# Crystals that contain phosphorus: minimum direct gaps

We calculate the minimum direct gaps of 8 crystals that contain phosphorus. We use PBEsol+D3(BJ) and run the calculations in VASP. The table below shows the results. All structures are first relaxed with PBEsol. Only then do we compute the values. The formula fixes the mean atomic mass. The calculations do not produce it.

```
crystal   structure  minimum direct gap (eV)  mean atomic mass (u)
In3AsP2          Cc                    0.247                    80
Cu4PbP10        R3m                    0.864                    51
AlGaInP3       P3m1                    1.055                    51
Ca3BiPO8        R3m                    1.513                    38
GaAlP2         P3m1                    1.567                    40
AlGa4P5         R3m                    1.735                    46
Ca3SbPO8        R3m                    3.199                    31
Ca3AsPO8        R3m                    4.332                    27
```

The mean atomic mass and the minimum direct gap tend to move in opposite directions. A higher mean atomic mass usually goes with a smaller minimum direct gap. An exception is AlGa4P5 against Ca3BiPO8. Its mean atomic mass is higher (46 u against 38 u), yet its minimum direct gap is larger (1.735 eV against 1.513 eV). Follow one element down its group: Ca3AsPO8 4.332 eV, Ca3SbPO8 3.199 eV, Ca3BiPO8 1.513 eV. The minimum direct gap falls at each step.